# Calculated work function and density of states near the Fermi level for single layers

For 15 single layers, the table gives the work function and density of states near the Fermi level as calculated with LDA in SIESTA 5.4.2. The crystal structures were relaxed beforehand with PBE+D3(BJ), a different method from the one used for these values.

| crystal | work function (eV) | DOS within 0.2 eV of the Fermi level (states/eV per atom) |
|---|---|---|
| NbSn2Se6 | 5.7 | 0.2 |
| WSeC | 4.5 | 0.5 |
| CrCo3O8 | 7.8 | 0.8 |
| NbMoSe4 | 5.9 | 0.7 |
| ZrTe2 | 5.1 | 0.3 |
| NbWO4 | 7.5 | 0.3 |
| NbW2S6 | 6.0 | 0.4 |
| TaTe2 | 5.1 | 1.0 |
| Ge2P2Te | 5.0 | 0.4 |
| Ni3CuI8 | 5.4 | 0.6 |
| Bi3Se4 | 4.9 | 0.3 |
| ReMoSe4 | 4.7 | 0.4 |
| TaMoS4 | 6.1 | 0.5 |
| TiSn2Se6 | 5.9 | 0.3 |
| NbS2 | 6.3 | 0.9 |

In this table, no clear link between the density of states near the Fermi level and the work function can be seen.